Properties of sheets that contain selenium: ionisation energy and minimum direct gap

This table contains ionisation energy and minimum direct gap of 9 sheets that contain selenium, computed at the revTPSS level with VASP. The geometries used here were obtained from an earlier relaxation with PBE+D3(BJ).

```
crystal,form,ionisation energy (eV),minimum direct gap (eV)
WSe2,single layer,5.151,1.681
Ga3In3Te2Se4,single layer,5.585,1.601
MoSe2,4 layers,5.002,1.485
HfSe2,"parallel, Se over Hf",5.546,1.480
WMoSe4,2 layers,5.076,1.333
SnSeS,2 layers,6.311,1.259
InSe,3 layers,5.605,1.016
Zr2Se3S,single layer,5.760,0.548
GeSn2Se6,3 layers,5.861,0.338
```

Where the ionisation energy is higher, the minimum direct gap is usually smaller. Not all crystals follow this pattern. For Ga3In3Te2Se4, the ionisation energy is 5.585 eV and thus higher than the 5.076 eV of WMoSe4, while the minimum direct gap of Ga3In3Te2Se4 (1.601 eV) is larger than that of WMoSe4 (1.333 eV). SnSeS shows the highest ionisation energy of the table and MoSe2 the lowest.